Effective hole mass and mean nearest-neighbour distance of single layers

Below are the effective hole mass and mean nearest-neighbour distance of 15 single layers, all computed with PBE using VASP 6.6.1.

| crystal | hole mass (mₑ) | mean nearest-neighbour distance (Å) |
|---|---|---|
| MoSe2 | 0.636 | 2.5430 |
| CrClO | 0.647 | 2.1073 |
| Sc3BiTe4Se2 | 0.452 | 2.8414 |
| InGeBiS4 | 0.774 | 2.6363 |
| In4Se3S | 4.296 | 2.6337 |
| Bi3Sb3Se5S4 | 1.413 | 2.7564 |
| Al2NCl | 1.225 | 1.9477 |
| Ga2NCl | 0.468 | 2.0043 |
| Ge6Pb2Se5S3 | 0.305 | 2.5486 |
| In2NCl | 0.200 | 2.2095 |
| MgI2 | 0.637 | 2.9468 |
| ZrHf3Se8 | 0.179 | 2.6864 |
| Hf2Se3S | 0.186 | 2.6154 |
| Mo2TeSeS2 | 5.896 | 2.4928 |
| ScGeSbTe4 | 0.286 | 2.9092 |

Mo2TeSeS2 tops the table in effective hole mass with 5.896 mₑ, while ZrHf3Se8 is at the bottom with 0.179 mₑ. Across these crystals, effective hole mass and mean nearest-neighbour distance do not follow each other in any clear way. CrClO (0.647 mₑ) and MgI2 (0.637 mₑ) hardly differ in effective hole mass, but their mean nearest-neighbour distance is 2.1073 Å and 2.9468 Å. Of the crystals, 6 contain sulfur. Their mean effective hole mass is 2.145 mₑ, against 0.526 mₑ for the others.